### Calculated elastic constant C44, effective electron mass and elastic constant C11 of crystals of space group R3

The table gives the elastic constant C44, effective electron mass and elastic constant C11 of 17 crystals of space group R3, all of which I computed at the r2SCAN level using the unnamed code.

\begin{tabular}{lrrr}
\hline
crystal & C44 (GPa) & electron mass (mₑ) & C11 (GPa) \\
\hline
TaNbAg2O6 & 32.20 & 0.76 & 241.2 \\
Si11Sn & 49.33 & 0.27 & 183.1 \\
Na2TaNbO6 & 55.13 & 0.76 & 242.5 \\
Si13Sn & 58.18 & 0.26 & 183.7 \\
Si13Ge & 61.91 & 0.26 & 193.5 \\
Si13C & 69.89 & 0.27 & 217.3 \\
LuScAlBiO6 & 72.67 & 1.13 & 302.1 \\
ScGa2InO6 & 81.53 & 0.32 & 348.4 \\
Al3BiO6 & 84.69 & 0.63 & 377.7 \\
Lu2AlGaO6 & 87.24 & 0.40 & 363.4 \\
ScAlGa2O6 & 93.10 & 0.39 & 394.3 \\
AlGa3O6 & 98.62 & 0.30 & 432.2 \\
AlGa5N6 & 100.82 & 0.21 & 369.7 \\
Zn2SiSnO6 & 103.57 & 0.28 & 424.3 \\
Al2GaInO6 & 103.67 & 0.33 & 420.9 \\
MgHfAl2O6 & 105.14 & 0.84 & 392.4 \\
Sc2AlN3 & 132.69 & 0.74 & 265.5 \\
\hline
\end{tabular}

I find the highest elastic constant C44 for Sc2AlN3 and the lowest for TaNbAg2O6, at 132.69 GPa and 32.20 GPa respectively. A higher elastic constant C11 mostly goes along with a higher elastic constant C44 in this set.

An exception is found for ScAlGa2O6 and Sc2AlN3: the elastic constant C11 of ScAlGa2O6 is higher (394.3 GPa against 265.5 GPa), yet its elastic constant C44 is lower (93.10 GPa against 132.69 GPa). I find a mean elastic constant C44 of 97.63 GPa for the 9 crystals that contain aluminium, and of 63.97 GPa for all others.